## Calculated mean nearest-neighbour distance and density of crystals of space group R3m

The table gives the mean nearest-neighbour distance and density calculated for 16 crystals of space group R3m. The calculations were performed with MACE at the MACE-MPA-0 level. No calculation is involved in the mean atomic mass, which is fixed by the formula of each compound.

| crystal | mean atomic mass (u) | mean nearest-neighbour distance (Å) | density (g/cm³) |
|---|---|---|---|
| Ni3Ag3Sn2 | 92.14 | 2.678 | 9.49 |
| CrTlS2 | 80.12 | 2.599 | 5.84 |
| NiCu2Pt | 95.22 | 2.556 | 12.23 |
| Fe2Co2Pt | 84.93 | 2.541 | 11.08 |
| Al7GaNi4 | 41.11 | 2.453 | 4.49 |
| AlGaIn2As3N | 70.64 | 2.383 | 5.13 |
| SnPbO2 | 89.48 | 2.235 | 7.81 |
| Ta2NbVC3 | 77.40 | 2.164 | 10.93 |
| GaInAsN | 68.37 | 2.152 | 5.82 |
| B2SbAs | 54.58 | 2.132 | 5.60 |
| Al5P3N2 | 25.58 | 2.119 | 2.59 |
| CaHfO2 | 62.64 | 2.117 | 6.20 |
| MgZn2Cd2O5 | 45.99 | 2.035 | 5.42 |
| MgAlGa3CdO8 | 35.78 | 1.986 | 5.36 |
| Mg2HfTiO6 | 37.10 | 1.946 | 4.71 |
| CsRbCl2O6 | 38.53 | 1.835 | 3.04 |

In most cases, the mean atomic mass is higher where the mean nearest-neighbour distance is larger. A deviation is observed for Al7GaNi4 compared with GaInAsN. Its mean nearest-neighbour distance is larger (2.453 Å against 2.152 Å), but its mean atomic mass (41.11 u) is lower than that of GaInAsN (68.37 u). For Al5P3N2 and CaHfO2, the mean nearest-neighbour distance is practically identical, at 2.119 Å and 2.117 Å, whereas the mean atomic mass differs markedly, at 25.58 u and 62.64 u.